Films with (100) faces and their calculated mean nearest-neighbour distance, surface energy and density of states near the Fermi level

The table below lists the mean nearest-neighbour distance, surface energy and density of states near the Fermi level of 10 films with (100) faces, all calculated with PW91 in SIESTA.

```
crystal         crystal structure    film  mean nearest-neighbour distance (Å)  surface energy (J/m²)  DOS within 0.2 eV of the Fermi level (states/eV per atom)
TiW4(100)                    C2/m  12.8 Å                                 2.64                   3.46                                                       0.71
HfTiN(100)                 Pmn2_1   4.7 Å                                 2.03                   2.46                                                       1.02
Ni3Mo(100)                   Pmmn   4.2 Å                                 2.42                   2.36                                                       0.90
TiCu(100)                  P4/nmm  10.9 Å                                 2.57                   2.24                                                       0.84
Al2CuAg(100)                 Imm2   4.4 Å                                 2.57                   1.17                                                       0.51
TiPdSi2(100)               Pmn2_1   7.8 Å                                 2.51                   1.15                                                       0.53
MnO2(100)                  rutile  11.1 Å                                 1.87                   1.03                                                       0.24
CuAu3Sn4(100)                C2/m   5.5 Å                                 2.72                   0.90                                                       0.46
LaCuSbO(100)               P4/nmm   4.1 Å                                 2.42                   0.68                                                       0.66
Li2NiAuO4(100)              I-4m2  10.8 Å                                 1.99                   0.34                                                       0.43
```

There is a general tendency in the table for the surface energy to be higher when the density of states near the Fermi level is higher. Ni3Mo(100) and TiW4(100) show that the rule can fail. The density of states near the Fermi level is higher for Ni3Mo(100) (0.90 states/eV per atom) than for TiW4(100) (0.71 states/eV per atom), whereas the surface energy is lower for Ni3Mo(100) (2.36 J/m²) than for TiW4(100) (3.46 J/m²). Averaged over the 3 crystals that contain oxygen, the surface energy is 0.68 J/m². For the remaining crystals the mean is 1.96 J/m².